Values of volume per atom and maximum atomic spin moment are given for 12 crystals of space group Fdd2. All were obtained from PBE calculations performed with VASP.

```
crystal    volume per atom (Å³)  max. spin moment of an atom (μB)
La3Mn3Sn4                  26.0                              3.49
La3Mn3Sb4                  25.5                              3.34
Ba2AlNi2                   25.0                              0.00
Y3Fe3Bi4                   24.1                              2.20
Sr2Co2Ge                   22.0                              0.82
CrCoSb4                    21.7                              2.60
FeCoSb4                    20.4                              0.87
Ca2Ni2Ge                   19.4                              0.00
Lu2AlCo2                   17.7                              0.00
NiCuB                      10.0                              0.00
FeCuB                      10.0                              0.68
FeCuC                       9.4                              0.00
```

La3Mn3Sb4 and Ba2AlNi2 have nearly the same volume per atom (25.5 Å³ and 25.0 Å³) but clearly different values of maximum atomic spin moment (3.34 μB and 0.00 μB). A larger volume per atom tends to accompany a larger maximum atomic spin moment, though not in every case. Ba2AlNi2 and FeCoSb4 are one exception. Ba2AlNi2 has the larger volume per atom of the two, 25.0 Å³ compared with 20.4 Å³, while its maximum atomic spin moment, 0.00 μB, is smaller than that of FeCoSb4, 0.87 μB. The 3 crystals in the table that contain nickel differ in mean maximum atomic spin moment from the others: 0.00 μB compared with 1.56 μB.